Below are 7 crystals that contain scandium. For each, the elastic constant C11 and Young's modulus were calculated. The calculations used GFN1-xTB in tblite.

| crystal | structure | C11 (GPa) | Young's modulus (GPa) |
|---|---|---|---|
| ScGa3N4 | Pm-3m | 245.36 | 206.28 |
| ScGa3O6 | R3 | 224.06 | 118.89 |
| ScGa6InN8 | P-42m | 144.84 | 114.97 |
| ScGa5N6 | R3 | 166.19 | 110.85 |
| Sc2Ga5InN8 | P-42m | 144.68 | 106.15 |
| ScIn6BN8 | P-42m | 136.75 | 94.75 |
| ScIn5N6 | P31m | 133.12 | 73.19 |

The Young's modulus is highest for ScGa3N4 and lowest for ScIn5N6. The values are 206.28 GPa and 73.19 GPa. Where the Young's modulus is higher, the elastic constant C11 is mostly higher too.

Check ScGa6InN8 and ScGa5N6 for yourself. ScGa6InN8 has the higher Young's modulus (114.97 GPa, against 110.85 GPa for ScGa5N6), yet its elastic constant C11 (144.84 GPa) is lower than that of ScGa5N6 (166.19 GPa). Of the crystals listed, 4 contain indium. Their Young's modulus averages 97.27 GPa, against 145.34 GPa for the others.